The 9 films that contain molybdenum in the following table were each treated with LDA in GPAW 26.7.0, and the table shows the calculated surface energy and mean nearest-neighbour distance.

```
crystal       crystal structure    film  surface energy (J/m²)  mean nearest-neighbour distance (Å)
MoO2(001)              P4_2/mnm   6.7 Å                   1.91                               1.8940
MoSi2(001)               I4/mmm  15.6 Å                   2.67                               2.5410
WMoSi4(100)                C2/m  11.7 Å                   2.76                               2.5322
WMo(100)                   Cmmm   9.4 Å                   4.07                               2.6200
NbMo(110)              I4_1/amd   6.7 Å                   3.01                               2.6611
MoSiGe(100)              Pmn2_1   8.4 Å                   2.36                               2.4939
MoP(10-10)            NiAs type   8.3 Å                   1.90                               2.3598
KMo3S3(0001)             P6_3/m   4.4 Å                   1.23                               2.4802
TiMo(110)                  C2/m   3.9 Å                   2.57                               2.3969
```

The mean nearest-neighbour distance ranges from 1.8940 Å for MoO2(001) to 2.6611 Å for NbMo(110). The mean nearest-neighbour distance and the surface energy broadly move together. A crystal with a larger mean nearest-neighbour distance will usually have a higher surface energy, though not always. Compare KMo3S3(0001) with MoO2(001): KMo3S3(0001) has the larger mean nearest-neighbour distance (2.4802 Å against 1.8940 Å) but the lower surface energy (1.23 J/m² against 1.91 J/m²).